For 14 crystals of the CsCl type, the bulk modulus, Poisson's ratio and lattice parameter a were calculated with MACE-MPA-0 in MACE and are given below.

| crystal | bulk modulus (GPa) | Poisson's ratio | a (Å) |
|---|---|---|---|
| SrHg | 27 | 0.244 | 4.03 |
| LaHg | 48 | 0.359 | 3.92 |
| LuMg | 47 | 0.287 | 3.73 |
| LuHg | 71 | 0.315 | 3.65 |
| LiPb | 30 | 0.293 | 3.58 |
| RbF | 36 | 0.349 | 3.45 |
| LiZr | 49 | 0.260 | 3.35 |
| HfPt | 171 | 0.412 | 3.33 |
| HfPd | 137 | 0.388 | 3.33 |
| ZrOs | 235 | 0.309 | 3.29 |
| MgPd | 87 | 0.329 | 3.18 |
| LiPt | 105 | 0.300 | 2.95 |
| MnCo | 180 | 0.254 | 2.87 |
| FeCo | 212 | 0.276 | 2.86 |

Bulk modulus and lattice parameter a mostly move in opposite directions in this set. The trend does not hold for LaHg compared with LiPb. With a bulk modulus of 48 GPa against 30 GPa, LaHg still has the larger lattice parameter a, 3.92 Å against 3.58 Å. HfPt and MgPd also depart from the trend. The bulk modulus of HfPt is higher, 171 GPa compared with 87 GPa, but its lattice parameter a of 3.33 Å is larger than the 3.18 Å of MgPd. The lattice parameter a ranges from 2.86 Å for FeCo to 4.03 Å for SrHg. Splitting the table into the 3 crystals that contain mercury and the rest gives mean lattice parameters a of 3.87 Å and 3.27 Å.